**Ionisation energy and electron affinity of films that contain carbon**

For 11 films that contain carbon, the ionisation energy and electron affinity were calculated with r2SCAN using the unnamed plane-wave code, and the results are collected in the table below. Prior to these calculations, all structures had been relaxed using PBEsol.

```
crystal           crystal structure                     film  ionisation energy (eV)  electron affinity (eV)
VTl2CS(11-20)                 P-6m2                    5.2 Å                    3.51                     3.4
W2CO(11-20)                    P3m1                    7.3 Å                    4.51                     4.4
Ge7C(010)                        Cm                    9.5 Å                    4.63                     4.6
Si5Ge3C2(010)                    Cm                    7.1 Å                    5.05                     4.8
Si2Ge4Sn3C(100)                Imm2                    4.0 Å                    4.81                     4.3
MoGeC2(11-20)                  P3m1                    6.4 Å                    4.67                     4.7
Si9C(11-20)                     R3m                    3.7 Å                    5.34                     4.6
TaSi3C4(11-20)                 P3m1                    6.3 Å                    4.66                     4.0
Si3GeSnC3(11-20)                R3m                    8.4 Å                    4.60                     4.5
HfSiC2(11-20)                     –  10 Å, Hf at the surface                    3.79                     2.8
Zr4P4C(100)                  I4/mmm                    4.6 Å                    4.32                     3.6
```

As a rule, though not without exceptions, the crystals with a higher ionisation energy are also those with a larger electron affinity. Si2Ge4Sn3C(100) and Ge7C(010) illustrate an exception: the ionisation energy of Si2Ge4Sn3C(100) (4.81 eV) is higher than that of Ge7C(010) (4.63 eV), but the electron affinity of Si2Ge4Sn3C(100) (4.3 eV) is smaller than that of Ge7C(010) (4.6 eV).